For each of 10 crystals that contain gold, the table gives the mean nearest-neighbour distance, density and formation energy as calculated with PBEsol in Quantum ESPRESSO 7.5.

```
crystal                mean nearest-neighbour distance (Å)  density (g/cm³)  formation energy (eV/atom)
AlAu2BC2 (P-6m2)                                    2.1260            10.27                      0.9232
AgAu2N (P4/mmm)                                     2.1140            11.24                      0.7553
Au2ClO3 (R-3m)                                      2.1753             8.18                      0.0795
Ag4Au4Sn (Imm2)                                     2.8697            14.19                     -0.0625
In2AgAu2Pd5 (Pm)                                    2.7403            12.75                     -0.1630
Hf3Ti3Al2Au (Amm2)                                  2.7527             9.31                     -0.2722
HfTi3ZnAu (Cm)                                      2.7639             9.54                     -0.2735
BaSrHf2Au4Bi4 (R3m)                                 2.8960            10.85                     -0.3761
CaAuBi (half-Heusler)                               2.9646             9.23                     -0.7382
ScAuS2 (R-3m)                                       2.3445             5.77                     -1.2049
```

In this set, CaAuBi has the largest mean nearest-neighbour distance and AgAu2N the smallest mean nearest-neighbour distance, with values of 2.9646 Å and 2.1140 Å. Crystals with a larger mean nearest-neighbour distance mostly have a lower formation energy. Ag4Au4Sn does not follow this: its mean nearest-neighbour distance is larger than that of ScAuS2 (2.8697 Å against 2.3445 Å), yet its formation energy is higher (-0.0625 eV/atom against -1.2049 eV/atom).